Crystals of the NiAs type: band gaps

The table lists the band gaps of 11 crystals of the NiAs type, as calculated with r2SCAN in VASP 6.6.1. Values of the mean atomic mass derive from the formula rather than from the calculations.

| crystal | mean atomic mass (u) | band gap (eV) |
|---|---|---|
| CaSe | 59.52 | 2.69 |
| KBr | 59.50 | 5.00 |
| PbTe | 167.40 | 0.38 |
| PtTe | 161.34 | 0.00 |
| HgTe | 164.09 | 0.00 |
| AgCl | 71.66 | 1.43 |
| KCl | 37.27 | 5.77 |
| BAs | 42.87 | 0.00 |
| KI | 83.00 | 4.42 |
| PtSb | 158.42 | 0.00 |
| KF | 29.05 | 6.87 |

The band gap falls steadily in the series KF 6.87 eV, KCl 5.77 eV, KBr 5.00 eV, KI 4.42 eV, in which a single element is replaced by the next one down its group. Crystals with a larger band gap tend to have a lower mean atomic mass.

KI does not follow this tendency. Compared with BAs, it has the larger band gap (4.42 eV against 0.00 eV), but the higher mean atomic mass (83.00 u against 42.87 u). A further exception is found for PbTe and PtSb: the band gap of PbTe is larger (0.38 eV against 0.00 eV), yet its mean atomic mass is higher than that of PtSb (167.40 u against 158.42 u). The mean band gap is 5.51 eV for the 4 crystals that contain potassium and 0.64 eV for all others in the table.